Table of formation energy, elastic constant C12, elastic constant C11 and elastic constant C13 for crystals of space group P-4m2

Calculated values, WC in SIESTA: formation energy, elastic constant C12, elastic constant C11 and elastic constant C13 for 11 crystals of space group P-4m2, one row per crystal.

| crystal | formation energy (eV/atom) | C12 (GPa) | C11 (GPa) | C13 (GPa) |
|---|---|---|---|---|
| LiHgSnSb2 | -0.104 | 65 | 40.4 | 29 |
| In4Sb3P | -0.068 | 24 | 81.6 | 37 |
| TlCuTe2 | 0.014 | 27 | 66.4 | 38 |
| LiAgSnSb2 | -0.101 | 41 | 71.2 | 40 |
| AlInSbP | -0.182 | 27 | 106.6 | 46 |
| Ga3CuP2Te2 | -0.237 | 30 | 118.3 | 52 |
| TlCuS2 | -0.245 | 37 | 100.7 | 55 |
| Ga3CuP2Se2 | -0.394 | 34 | 132.0 | 59 |
| MgCdO2 | -1.870 | 62 | 158.7 | 101 |
| MgZnCd2O4 | -1.576 | 71 | 168.9 | 110 |
| ZnCdO2 | -1.281 | 83 | 177.5 | 119 |

On the whole the formation energy falls as the elastic constant C13 rises, with some exceptions. One exception is TlCuTe2: its elastic constant C13 is higher than that of LiHgSnSb2 (38 GPa against 29 GPa), yet its formation energy is higher (0.014 eV/atom against -0.104 eV/atom). Mean formation energy: -1.576 eV/atom over the 3 crystals that contain cadmium, -0.165 eV/atom over all others. TlCuTe2 has the highest formation energy in the table (0.014 eV/atom), and MgCdO2 has the lowest formation energy (-1.870 eV/atom).